For 16 point defects in crystals that contain selenium, the change in volume per atom, maximum gap near the Fermi level and distance to the site's neighbours were calculated with r2SCAN using the unnamed code and are given below.

| crystal | crystal structure | defect | change in volume (%) | max. gap near the Fermi level (eV) | mean distance to neighbours (Å) |
|---|---|---|---|---|---|
| Mg2ZnCdSe4 | I-42m | I-doped, cell of 32 atoms | 3.157 | 2.1 | 2.95 |
| AlCuSe2 | I-42d | Cd-doped, cell of 40 atoms | 2.815 | 1.3 | 2.66 |
| Na2H6SeSO10 | P1 | Pb-doped, cell of 40 atoms | 1.989 | 2.2 | 2.60 |
| BeAg2SnSe4 | I-4 | Bi-doped, cell of 32 atoms | 1.801 | 0.2 | 2.53 |
| InCuSe2 | I-42d | Bi-doped, cell of 32 atoms | 1.643 | 0.3 | 2.82 |
| Ga3CuP2Se2 | P-4m2 | 25% Si | 1.305 | 1.0 | 2.36 |
| MgCdSe2 | P3m1 | Sb-doped, cell of 36 atoms | 1.185 | 1.2 | 2.77 |
| IrSnSe | P2_1/c | In-doped, cell of 36 atoms | 0.102 | 0.5 | 2.74 |
| Li2Se | antifluorite | Cl-doped, cell of 48 atoms | -0.013 | 3.3 | 2.73 |
| Cu2ZnSnSe4 | I-4 | Hf-doped, cell of 32 atoms | -0.174 | 0.4 | 2.54 |
| Cu2GeSe2S | Cmc2_1 | P-doped, cell of 36 atoms | -0.229 | 0.3 | 2.27 |
| Zn2Cd2SeS3 | R3m | Mg-doped, cell of 48 atoms | -0.497 | 1.1 | 2.43 |
| BaLiAgGeSe4 | I-4 | Ga-doped, cell of 32 atoms | -0.617 | 1.2 | 2.40 |
| Ga4SnSb2Se | I-42m | As-doped, cell of 40 atoms | -1.161 | 0.3 | 2.49 |
| ZnSe | wurtzite | B-doped, cell of 36 atoms | -1.561 | 1.8 | 2.16 |
| Cd5HgSe5S | R3 | Li-doped, cell of 24 atoms | -1.842 | 1.0 | 2.53 |

The maximum gap near the Fermi level shows no clear dependence on the distance to the site's neighbours among these crystals. Averaged over the 4 crystals that contain tin, the maximum gap near the Fermi level is 0.3 eV, compared with 1.4 eV for the rest of the table. The largest maximum gap near the Fermi level in the table is found for Cl-doped Li2Se (3.3 eV), the smallest for Bi-doped BeAg2SnSe4 (0.2 eV). In-doped IrSnSe and Cl-doped Li2Se have nearly the same distance to the site's neighbours (2.74 Å and 2.73 Å), but clearly different values of maximum gap near the Fermi level (0.5 eV and 3.3 eV).